For 11 films that contain vanadium, the mean nearest-neighbour distance and ionisation energy were calculated with r2SCAN using VASP 6.6.1, and the results are collected in the table below.

| crystal | crystal structure | film | mean nearest-neighbour distance (Å) | ionisation energy (eV) |
|---|---|---|---|---|
| MgV2O6(010) | C2/m | 5.2 Å | 1.7216 | 8.020 |
| NbVO5(010) | Cm | 7.4 Å | 1.7341 | 7.310 |
| V2CdO6(010) | C2/m | 5.4 Å | 1.7442 | 7.884 |
| LuVO4(001) | I4_1/a | 5.5 Å | 1.7991 | 7.781 |
| TaVO5(001) | P2_1/m | 12.4 Å | 1.8064 | 6.116 |
| BiVO4(001) | I4_1/a | 5.8 Å | 1.8157 | 7.586 |
| LaVO4(110) | I4_1/amd | 7.9 Å | 1.8358 | 7.388 |
| NbVO4(100) | P-42_1m | 4.7 Å | 1.8625 | 5.689 |
| VGe2B(11-20) | P3m1 | 7.2 Å | 2.1116 | 4.806 |
| VCoSi(110) | half-Heusler | 11.4 Å | 2.2769 | 4.476 |
| VGe2Sb(11-20) | R3m | 3.6 Å | 2.4068 | 4.927 |

- The mean nearest-neighbour distance ranges from 1.7216 Å for MgV2O6(010) to 2.4068 Å for VGe2Sb(11-20).
- The ionisation energy and the mean nearest-neighbour distance tend to move in opposite directions: crystals with a higher ionisation energy mostly show a smaller mean nearest-neighbour distance.
- LuVO4(001) departs from this tendency: its ionisation energy is higher than that of NbVO5(010) (7.781 eV against 7.310 eV), yet its mean nearest-neighbour distance is larger (1.7991 Å against 1.7341 Å).